## Calculated formation energy, bulk modulus and density for crystals that contain carbon

Here we look at 11 crystals that contain carbon. For each one the table gives formation energy, bulk modulus and density, calculated with PET-OMat-S using UPET.

```
crystal            formation energy (eV/atom)  bulk modulus (GPa)  density (g/cm³)
Li6SeC (P-6m2)                         -0.259               35.75             2.06
YGa2Ni2C (I4/mmm)                      -0.244              120.85             6.49
VSi3C4 (P3m1)                          -0.087              199.94             3.53
Ge3C (P-4m2)                            0.511               91.62             5.48
Nb3CN2 (C2/m)                          -0.829              281.00             7.84
ZnAl3C3 (R3m)                           0.146              147.34             3.65
TaAlSiC (R3m)                          -0.172              160.50             7.68
HfMoC (P3m1)                           -0.461              197.82            11.18
Ta3Nb2WC6 (P-62m)                      -0.203              290.11            11.89
SiSnC (C2/m)                            0.476              103.65             5.04
Ta2Nb2MoC5 (Imm2)                      -0.439              301.27            10.47
```

- The bulk modulus is highest for Ta2Nb2MoC5 (301.27 GPa) and lowest for Li6SeC (35.75 GPa).
- Compare the columns for density and bulk modulus. Where the density is higher, the bulk modulus is mostly higher too.
- Not every pair fits. Compare YGa2Ni2C (density 6.49 g/cm³, bulk modulus 120.85 GPa) with VSi3C4 (density 3.53 g/cm³, bulk modulus 199.94 GPa). The density is higher for YGa2Ni2C, and yet the bulk modulus is lower.
- A further exception comes from Ge3C and ZnAl3C3. Here Ge3C has a higher density of 5.48 g/cm³, while ZnAl3C3 has 3.65 g/cm³. Even so, the bulk modulus of Ge3C is lower: 91.62 GPa against 147.34 GPa.
- Averaged over the 3 crystals that contain niobium, the bulk modulus is 290.79 GPa. Averaged over all other crystals, it is 132.18 GPa.